The table lists formation energy and minimum direct gap for 17 crystals that contain lead, calculated with rev-vdW-DF2 in VASP 6.6.1.

| crystal | formation energy (eV/atom) | minimum direct gap (eV) |
|---|---|---|
| ZrPbS4 (P3m1) | -0.8911 | 0.591 |
| SiPb5O8 (P-1) | -1.5010 | 2.092 |
| Pb2AsI (Amm2) | -0.2002 | 0.410 |
| ZnSnPb2O4 (I4mm) | -1.2654 | 1.240 |
| GeSnPb2S4 (Pm) | -0.5633 | 1.052 |
| Pb2SbAsTe5 (P3m1) | -0.1903 | 0.255 |
| ZrPbBr6 (P312) | -1.4816 | 2.584 |
| Pb4Bi4Te5Se5 (Pm) | -0.3666 | 0.507 |
| GePbS2 (Pmc2_1) | -0.5177 | 1.250 |
| SiPbP2 (R3m) | 0.0711 | 0.817 |
| CdPbO2 (P4/nmm) | -1.0697 | 1.673 |
| SnPbBr4 (R-3m) | -1.0724 | 2.130 |
| LaTaPb2O6 (Pmm2) | -2.4160 | 2.013 |
| Sn2Pb2Se3S (Pm) | -0.5275 | 0.830 |
| PbPTe3 (R-3) | -0.0577 | 0.482 |
| SnPbNF (Amm2) | -0.5751 | 1.105 |
| PbSnS2 (R3m) | -0.3907 | 0.895 |

Crystals with a higher formation energy mostly have a smaller minimum direct gap. An exception appears with GePbS2 (formation energy -0.5177 eV/atom, minimum direct gap 1.250 eV) and ZrPbS4 (formation energy -0.8911 eV/atom, minimum direct gap 0.591 eV): the crystal with the higher formation energy, GePbS2, has the larger minimum direct gap. The 3 crystals that contain tellurium have a mean minimum direct gap of 0.415 eV. The others average 1.334 eV.